## Table of band gap, volume per atom and Debye temperature for crystals that contain tin

This table covers 9 crystals that contain tin. The band gap, volume per atom and Debye temperature shown for each were calculated with r2SCAN, with VASP as the code.

| crystal | band gap (eV) | volume per atom (Å³) | elastic Debye temperature (K) |
|---|---|---|---|
| Ba6GeSnO2 (Fm-3m) | 0.00 | 31.878 | 235 |
| Sn2SbI (P-6m2) | 0.00 | 34.262 | 165 |
| SnO2 (I4_1/amd) | 2.29 | 13.589 | 424 |
| RuSn2 (I4/mcm) | 0.00 | 19.537 | 329 |
| SnO2 (Pbca) | 1.99 | 12.691 | 498 |
| SnSiO4 (P-42_1m) | 2.86 | 9.845 | 756 |
| Cd2SnO4 (spinel) | 0.76 | 13.988 | 340 |
| BaSnO3 (R-3) | 3.46 | 16.220 | 334 |
| MgSnPbSe3 (P3m1) | 0.38 | 25.841 | 242 |

If we rank the crystals by volume per atom and then by Debye temperature, the second list is the first one turned upside down. For the Debye temperature, the range runs from 165 K for Sn2SbI up to 756 K for SnSiO4. The mean Debye temperature is 431 K for the group of 6 crystals that contain oxygen, against 245 K outside that group.